Here are 8 crystals of the CsCl type with their elastic constant C12, volume per atom and elastic constant C44. Every value comes from a CHGNet 0.3.0 calculation in the chgnet package.

| crystal | C12 (GPa) | volume per atom (Å³) | C44 (GPa) |
|---|---|---|---|
| AlCo | 142.5 | 11.63 | 67.80 |
| VFe | 200.1 | 12.02 | 29.76 |
| MnNi | 135.4 | 12.39 | 45.12 |
| AlRh | 126.2 | 13.57 | 56.78 |
| AlIr | 194.9 | 13.72 | 71.85 |
| HfPt | 191.7 | 18.47 | 15.99 |
| LiPb | 31.0 | 22.55 | 9.47 |
| YAu | 70.1 | 23.57 | 6.26 |

A higher elastic constant C44 usually comes with a smaller volume per atom here, with some exceptions. Compare AlIr and VFe. The elastic constant C44 of AlIr is higher (71.85 GPa against 29.76 GPa), but its volume per atom is larger (13.72 Å³ against 12.02 Å³).

The mean volume per atom is 12.97 Å³ for the 3 crystals that contain aluminium and 17.80 Å³ for all the others. The series AlCo 11.63 Å³, AlRh 13.57 Å³, AlIr 13.72 Å³ shows the volume per atom rising at each step down the group. The volume per atom spans from AlCo, at 11.63 Å³, to YAu, at 23.57 Å³.